For 10 crystals of space group P-3m1, the maximum zone-centre phonon frequency without LO shift, minimum direct gap and lattice parameter a were computed with PW91 in SIESTA, and the results appear in the table. The mean atomic mass in the table was not a result of the calculations. It followed directly from the chemical formula.

| crystal | max. phonon at Γ, no LO shift (cm⁻¹) | minimum direct gap (eV) | mean atomic mass (u) | a (Å) |
|---|---|---|---|---|
| Ca2HN | 760.09 | 1.93 | 24 | 3.506 |
| Mg3P2 | 334.43 | 1.69 | 27 | 4.198 |
| Si2Ge | 485.69 | 1.08 | 43 | 3.952 |
| Mg3As2 | 291.07 | 0.84 | 45 | 4.323 |
| Y2O3 | 495.95 | 4.41 | 45 | 3.675 |
| KAgCl2 | 172.98 | 2.84 | 54 | 4.147 |
| Y2InN3 | 546.81 | 1.94 | 56 | 3.462 |
| La2O3 | 434.56 | 3.99 | 65 | 3.955 |
| RbAgCl2 | 170.87 | 2.74 | 66 | 4.233 |
| KAgBr2 | 141.49 | 2.47 | 77 | 4.365 |

Among these crystals, Ca2HN had the highest maximum zone-centre phonon frequency without LO shift, at 760.09 cm⁻¹, and KAgBr2 the lowest, at 141.49 cm⁻¹. The lattice parameter a and the maximum zone-centre phonon frequency without LO shift tended to move in opposite directions in this table. The tendency did not hold for Ca2HN and Y2InN3. Although Ca2HN had the larger lattice parameter a, 3.506 Å against 3.462 Å, its maximum zone-centre phonon frequency without LO shift was higher (760.09 cm⁻¹ against 546.81 cm⁻¹).